The following table collects the net spin moment per atom and density for 20 crystals that contain selenium. Every entry comes from a calculation with LDA in VASP.

```json
[
  {"crystal": "MnPt2Se3 (P-3m1)", "net moment per atom (μB)": 0.731, "density (g/cm³)": 10.20},
  {"crystal": "Re2TeSe3 (P3m1)", "net moment per atom (μB)": 0.000, "density (g/cm³)": 10.14},
  {"crystal": "ReWSe2S2 (P-6m2)", "net moment per atom (μB)": 0.000, "density (g/cm³)": 8.86},
  {"crystal": "ReWSeS3 (P3m1)", "net moment per atom (μB)": 0.000, "density (g/cm³)": 8.55},
  {"crystal": "VWTe2Se2 (P3m1)", "net moment per atom (μB)": 0.113, "density (g/cm³)": 8.40},
  {"crystal": "VWTe2SeS (P3m1)", "net moment per atom (μB)": 0.111, "density (g/cm³)": 8.09},
  {"crystal": "CrPdSeO (Cm)", "net moment per atom (μB)": 0.000, "density (g/cm³)": 7.80},
  {"crystal": "MnSe2 (Pa-3)", "net moment per atom (μB)": 0.341, "density (g/cm³)": 7.43},
  {"crystal": "MnSe (rock salt)", "net moment per atom (μB)": 1.903, "density (g/cm³)": 6.74},
  {"crystal": "FeHSe2 (Pnnm)", "net moment per atom (μB)": 0.165, "density (g/cm³)": 6.71},
  {"crystal": "Cr2CuAgSe4 (Cm)", "net moment per atom (μB)": 0.750, "density (g/cm³)": 6.55},
  {"crystal": "La2AlRuSe6 (P4/mmm)", "net moment per atom (μB)": 0.135, "density (g/cm³)": 6.50},
  {"crystal": "Cr2Se3 (R-3)", "net moment per atom (μB)": 0.001, "density (g/cm³)": 6.50},
  {"crystal": "TaVSe5 (Pmma)", "net moment per atom (μB)": 0.111, "density (g/cm³)": 6.38},
  {"crystal": "EuZnSiSe4 (Ama2)", "net moment per atom (μB)": 1.000, "density (g/cm³)": 5.64},
  {"crystal": "Sr2TiMnSe6 (Fm-3m)", "net moment per atom (μB)": 0.310, "density (g/cm³)": 5.49},
  {"crystal": "MnSe (I-4m2)", "net moment per atom (μB)": 0.000, "density (g/cm³)": 5.18},
  {"crystal": "MnSe (Cmc2_1)", "net moment per atom (μB)": 0.000, "density (g/cm³)": 5.16},
  {"crystal": "CsTiSeS (Pmm2)", "net moment per atom (μB)": 0.208, "density (g/cm³)": 3.88},
  {"crystal": "KTiSeS (Pmm2)", "net moment per atom (μB)": 0.217, "density (g/cm³)": 2.91}
]
```

There is no obvious tendency linking density and net spin moment per atom among these crystals. The density alone does not settle the net spin moment per atom. For MnSe (rock salt) and FeHSe2, the density is 6.74 g/cm³ and 6.71 g/cm³, nearly equal, but the net spin moment per atom is 1.903 μB and 0.165 μB.